# Formation energy, minimum optical phonon frequency, shear modulus and density calculated for crystals that contain germanium

Here the formation energy, minimum optical phonon frequency, shear modulus and density of 13 crystals that contain germanium are shown. Each value was calculated in UPET, with PET-OMAD-S as the method.

```json
[
  {"crystal": "CdAg5Ge2 (Pmm2)", "formation energy (eV/atom)": 0.06, "min. optical phonon at Γ (cm⁻¹)": 46.37, "shear modulus (GPa)": 16, "density (g/cm³)": 9.57},
  {"crystal": "Ga13Ge2 (R-3m)", "formation energy (eV/atom)": 0.08, "min. optical phonon at Γ (cm⁻¹)": 33.56, "shear modulus (GPa)": 18, "density (g/cm³)": 4.99},
  {"crystal": "MgAl2GeC (P3m1)", "formation energy (eV/atom)": 0.12, "min. optical phonon at Γ (cm⁻¹)": 170.24, "shear modulus (GPa)": 19, "density (g/cm³)": 3.53},
  {"crystal": "Cu2GeSnP4 (I-4)", "formation energy (eV/atom)": -0.03, "min. optical phonon at Γ (cm⁻¹)": 84.94, "shear modulus (GPa)": 20, "density (g/cm³)": 4.71},
  {"crystal": "Si2GeSn3 (Imm2)", "formation energy (eV/atom)": 0.11, "min. optical phonon at Γ (cm⁻¹)": 45.42, "shear modulus (GPa)": 25, "density (g/cm³)": 4.91},
  {"crystal": "Ge5Sn2S7 (C2/m)", "formation energy (eV/atom)": -0.32, "min. optical phonon at Γ (cm⁻¹)": -60.56, "shear modulus (GPa)": 28, "density (g/cm³)": 4.78},
  {"crystal": "Si3Ge (Fmm2)", "formation energy (eV/atom)": 0.11, "min. optical phonon at Γ (cm⁻¹)": 115.38, "shear modulus (GPa)": 33, "density (g/cm³)": 2.99},
  {"crystal": "ZnGeAs2 (I-42d)", "formation energy (eV/atom)": -0.13, "min. optical phonon at Γ (cm⁻¹)": 67.01, "shear modulus (GPa)": 37, "density (g/cm³)": 5.33},
  {"crystal": "Si4GeSn (Imm2)", "formation energy (eV/atom)": 0.08, "min. optical phonon at Γ (cm⁻¹)": 70.29, "shear modulus (GPa)": 38, "density (g/cm³)": 3.73},
  {"crystal": "Ta2SiGe (Pmmm)", "formation energy (eV/atom)": -0.20, "min. optical phonon at Γ (cm⁻¹)": -103.49, "shear modulus (GPa)": 60, "density (g/cm³)": 12.04},
  {"crystal": "Si9GeC2 (Pm)", "formation energy (eV/atom)": 0.14, "min. optical phonon at Γ (cm⁻¹)": 90.68, "shear modulus (GPa)": 67, "density (g/cm³)": 2.98},
  {"crystal": "V4Si3Ge (Pmmm)", "formation energy (eV/atom)": -0.33, "min. optical phonon at Γ (cm⁻¹)": -58.32, "shear modulus (GPa)": 76, "density (g/cm³)": 5.79},
  {"crystal": "Ge5C7 (Pmm2)", "formation energy (eV/atom)": 0.78, "min. optical phonon at Γ (cm⁻¹)": 69.90, "shear modulus (GPa)": 95, "density (g/cm³)": 5.71}
]
```

Of all crystals in the table, MgAl2GeC has the highest minimum optical phonon frequency, 170.24 cm⁻¹, while Ta2SiGe has the lowest minimum optical phonon frequency, −103.49 cm⁻¹. As a rule, crystals with a higher density are seen to have a lower minimum optical phonon frequency, although there are exceptions. Not all crystals follow the trend, as CdAg5Ge2 and Ge5Sn2S7 show. The density is higher for CdAg5Ge2 (9.57 g/cm³ versus 4.78 g/cm³), but the minimum optical phonon frequency of CdAg5Ge2, 46.37 cm⁻¹, is higher than that of Ge5Sn2S7, −60.56 cm⁻¹. Another exception is seen when Ge5C7 is compared with Si2GeSn3. Although the density of Ge5C7 is higher (5.71 g/cm³ versus 4.91 g/cm³), the minimum optical phonon frequency of Ge5C7 is higher, with 69.90 cm⁻¹ against 45.42 cm⁻¹. If V4Si3Ge is compared with Ge5C7, almost equal values of density are found, 5.79 g/cm³ and 5.71 g/cm³. The minimum optical phonon frequency is clearly different, though: −58.32 cm⁻¹ and 69.90 cm⁻¹. Imaginary phonon frequencies are reported in the table as negative values. It follows from such a value that the structure is unstable in its present form.